This table covers 10 crystals of space group P4/mmm. It gives their product of resistivity and mean free path and mean nearest-neighbour distance, calculated with PBE. The program was VASP.

```
crystal  resistivity × mean free path (×10⁻¹⁶ Ω m²)  mean nearest-neighbour distance (Å)
Al2CoIr                                        19.2                                 2.52
Al3Co                                           9.7                                 2.55
Co2NiAg                                         6.6                                 2.57
Al2CuRh                                        11.5                                 2.60
RhRu                                            3.8                                 2.69
HfRu2Ge                                        29.1                                 2.70
TiAl2W                                         10.9                                 2.76
Al3Ag                                           7.5                                 2.86
LaSn2Pb                                        10.7                                 3.44
CaLa                                           14.1                                 3.71
```

The product of resistivity and mean free path ranges from 3.8 ×10⁻¹⁶ Ω m² for RhRu to 29.1 ×10⁻¹⁶ Ω m² for HfRu2Ge. In this table the mean nearest-neighbour distance and the product of resistivity and mean free path show no clear relation. Same mean nearest-neighbour distance, nearly: 2.69 Å for RhRu, 2.70 Å for HfRu2Ge. The product of resistivity and mean free path, however, is 3.8 ×10⁻¹⁶ Ω m² and 29.1 ×10⁻¹⁶ Ω m².